Films with (11-20) faces and their calculated surface energy and mean nearest-neighbour distance

Below are the surface energy and mean nearest-neighbour distance of 6 films with (11-20) faces. They were calculated with PET-OMat-S. The program was UPET.

```
crystal,crystal structure,film,surface energy (J/m²),mean nearest-neighbour distance (Å)
ZnFeTe2(11-20),P-3m1,4.2 Å,-0.01,2.65
In2AsP(11-20),P3m1,8.6 Å,0.44,2.58
LiGaTe2(11-20),R3m,4.3 Å,0.14,2.58
CoCu2Ag(11-20),P3m1,5.2 Å,1.26,2.46
TiNbInC(11-20),P-6m2,6.3 Å,2.11,2.30
AlGaInN3(11-20),P3m1,6.6 Å,1.44,1.91
```

TiNbInC(11-20) has the highest surface energy in the table, at 2.11 J/m². ZnFeTe2(11-20) has the lowest, at -0.01 J/m². Crystals with a larger mean nearest-neighbour distance mostly have a lower surface energy. TiNbInC(11-20) and AlGaInN3(11-20) form an exception. TiNbInC(11-20) has the larger mean nearest-neighbour distance of the two, with 2.30 Å against 1.91 Å. Its surface energy, however, is higher, with 2.11 J/m² against 1.44 J/m². Consider the 3 crystals that contain indium. Their surface energy has a mean of 1.33 J/m². The other crystals have a mean surface energy of 0.46 J/m².